# Calculated density of states near the Fermi level, mean nearest-neighbour distance and Fermi velocity of crystals of three elements

This section turns to 13 crystals of three elements, whose density of states near the Fermi level, mean nearest-neighbour distance and Fermi velocity were computed with BEEF-vdW as implemented in VASP and are listed in the table that follows. It should be kept in mind that the mean atomic mass is determined by the formula and is not an outcome of the calculations.

| crystal | DOS within 0.2 eV of the Fermi level (states/eV per atom) | mean nearest-neighbour distance (Å) | mean Fermi velocity (×10⁵ m/s) | mean atomic mass (u) |
|---|---|---|---|---|
| La2InSi (Amm2) | 1.05 | 3.01 | 2.14 | 105.2 |
| La2SiGe (Amm2) | 0.94 | 2.89 | 2.87 | 94.6 |
| La2ZnSi (Amm2) | 0.96 | 2.89 | 2.12 | 92.8 |
| Sc2AsTe (R-3m) | 0.51 | 2.79 | 4.23 | 73.1 |
| CuPd2Sn (Heusler) | 0.41 | 2.76 | 8.76 | 98.8 |
| InCuPd2 (Heusler) | 0.42 | 2.76 | 8.01 | 97.8 |
| CuPd2Ge (Heusler) | 0.51 | 2.67 | 6.58 | 87.3 |
| TaCuRu2 (Heusler) | 1.33 | 2.67 | 2.79 | 111.7 |
| AlCuPd2 (Heusler) | 0.42 | 2.65 | 7.42 | 75.8 |
| TaCo2Ru (P4/mmm) | 1.07 | 2.64 | 3.10 | 100.0 |
| AlGaIr2 (P4/mmm) | 0.44 | 2.63 | 3.39 | 120.3 |
| GaFe2Co (F-43m) | 0.89 | 2.49 | 2.81 | 60.1 |
| CoPtO2 (R-3m) | 0.22 | 1.95 | 4.83 | 71.5 |

In most cases, a crystal whose Fermi velocity is higher than that of another has the lower density of states near the Fermi level of the two, though some pairs depart from this pattern. The comparison between InCuPd2 and CoPtO2 does not fit this picture. The Fermi velocity of InCuPd2 is 8.01 ×10⁵ m/s, higher than the 4.83 ×10⁵ m/s of CoPtO2, but the density of states near the Fermi level of InCuPd2 is higher, at 0.42 states/eV per atom compared with 0.22 states/eV per atom. Averaging the density of states near the Fermi level separately gives 0.44 states/eV per atom for the 4 crystals that contain palladium and 0.82 states/eV per atom for the rest of the table. Within this set, TaCuRu2 has the highest density of states near the Fermi level, at 1.33 states/eV per atom, whereas CoPtO2 has the lowest density of states near the Fermi level, at 0.22 states/eV per atom.